## Overview of the calculated Fermi velocity, formation energy and mean nearest-neighbour distance of crystals that contain iridium

Listed below are the Fermi velocity, formation energy and mean nearest-neighbour distance of 16 crystals that contain iridium, as calculated with TPSS in VASP. It should be kept in mind that the mean atomic mass follows from the formula and is not a calculated result.

```
crystal      structure  mean Fermi velocity (×10⁵ m/s)  formation energy (eV/atom)  mean nearest-neighbour distance (Å)  mean atomic mass (u)
CoIrSi2         P4/mmm                           3.256                      -0.428                               2.4424                    77
CoNiIrW           Pmmm                           2.530                      -0.094                               2.5791                   123
CoNiIrMo          Pmmm                           2.378                      -0.068                               2.5803                   101
RbIrS2            R-3m                           2.397                      -0.329                               2.5920                    85
TiCoNiIr          Pmmm                           3.225                      -0.505                               2.6003                    89
TaCoNiIr          Pmmm                           3.237                      -0.425                               2.6203                   123
CsIrS2            R-3m                           2.626                      -0.294                               2.6242                    97
NbCoNiIr          Pmmm                           3.300                      -0.327                               2.6270                   101
InIrP     half-Heusler                           5.645                       0.089                               2.6380                   113
IrRu         CsCl type                           4.224                       0.605                               2.6673                   147
InIrAs    half-Heusler                           6.065                      -0.010                               2.6894                   127
TiIrWMo          F-43m                           3.557                      -0.314                               2.7014                   130
TiIr3       Cu3Au type                           4.726                      -0.731                               2.7274                   156
TiTaIrMo         F-43m                           4.786                      -0.583                               2.7306                   129
ZrTiIrMo         F-43m                           3.598                      -0.538                               2.7730                   107
InIrBi    half-Heusler                           6.884                       0.005                               2.8340                   172
```

In most cases, the mean nearest-neighbour distance is larger where the Fermi velocity is higher. An exception to this tendency is provided by InIrP and ZrTiIrMo: InIrP has the higher Fermi velocity of the two (5.645 ×10⁵ m/s against 3.598 ×10⁵ m/s), yet its mean nearest-neighbour distance (2.6380 Å) is smaller than that of ZrTiIrMo (2.7730 Å). When the table is divided into the 3 crystals that contain indium and the others, mean Fermi velocities of 6.198 ×10⁵ m/s and 3.372 ×10⁵ m/s are found, respectively.